Density, effective electron mass and effective hole mass of selected crystals that contain nitrogen

Below, 8 crystals that contain nitrogen with their density, effective electron mass and effective hole mass, each value calculated at the PBE level in GPAW.

| crystal | density (g/cm³) | electron mass (mₑ) | hole mass (mₑ) |
|---|---|---|---|
| Si4GePbN8 (F-43m) | 6.1 | 0.19 | 0.83 |
| ZnSiN2 (R3m) | 4.7 | 0.21 | 0.54 |
| HfSi4GeN8 (F-43m) | 5.8 | 0.28 | 1.33 |
| Si2Ge3SnN8 (Pm) | 4.7 | 0.29 | 1.56 |
| Mg2SiGeN4 (Pc) | 3.7 | 0.30 | 1.69 |
| Sc5InN6 (C2/m) | 5.0 | 0.33 | 0.49 |
| AlGaB2N4 (Amm2) | 4.3 | 0.51 | 0.62 |
| Ca2ZnN2 (I4/mmm) | 3.5 | 1.28 | 0.80 |

- Effective electron mass and density run against each other here: a larger effective electron mass mostly comes with a lower density.
- Sc5InN6 and ZnSiN2 do not fit the tendency. The effective electron mass of Sc5InN6 is larger (0.33 mₑ against 0.21 mₑ), while its density is higher (5.0 g/cm³ against 4.7 g/cm³).
- Of all entries, Si4GePbN8 has the highest density, at 6.1 g/cm³. Ca2ZnN2 has the lowest, at 3.5 g/cm³.